**Crystals that contain oxygen: calculated effective electron mass, mean nearest-neighbour distance and minimum direct gap**

The table lists the effective electron mass, mean nearest-neighbour distance and minimum direct gap of 8 crystals that contain oxygen, calculated with r2SCAN+rVV10 in VASP. The mean atomic mass follows from the formula alone and does not depend on the calculations.

| crystal | structure | mean atomic mass (u) | electron mass (mₑ) | mean nearest-neighbour distance (Å) | minimum direct gap (eV) |
|---|---|---|---|---|---|
| NaCNO | R3m | 16.3 | 0.619 | 1.4983 | 5.1 |
| Ge2N2O | Imm2 | 37.9 | 0.323 | 1.7887 | 3.6 |
| TlCu7O4 | P2/m | 59.4 | 0.159 | 1.9002 | 0.7 |
| ScGaO3 | Pnma | 32.5 | 0.729 | 1.9830 | 5.2 |
| MgZrO3 | P4mm | 32.7 | 0.445 | 2.0113 | 3.0 |
| TaSn2BiO6 | Pmm2 | 72.3 | 0.644 | 2.0574 | 2.0 |
| HfSnO3 | cubic perovskite | 69.0 | 0.258 | 2.2184 | 2.1 |
| PbZrO3 | cubic perovskite | 69.3 | 0.284 | 2.2477 | 2.8 |

The mean atomic mass mostly increases together with the mean nearest-neighbour distance. ScGaO3 departs from this trend. Its mean nearest-neighbour distance is larger than that of Ge2N2O (1.9830 Å against 1.7887 Å), yet its mean atomic mass is lower (32.5 u against 37.9 u). A further exception involves MgZrO3 and TlCu7O4: MgZrO3 has the larger mean nearest-neighbour distance (2.0113 Å against 1.9002 Å for TlCu7O4), while its mean atomic mass (32.7 u) is lower than that of TlCu7O4 (59.4 u). The mean nearest-neighbour distance is largest for PbZrO3 (2.2477 Å) and smallest for NaCNO (1.4983 Å).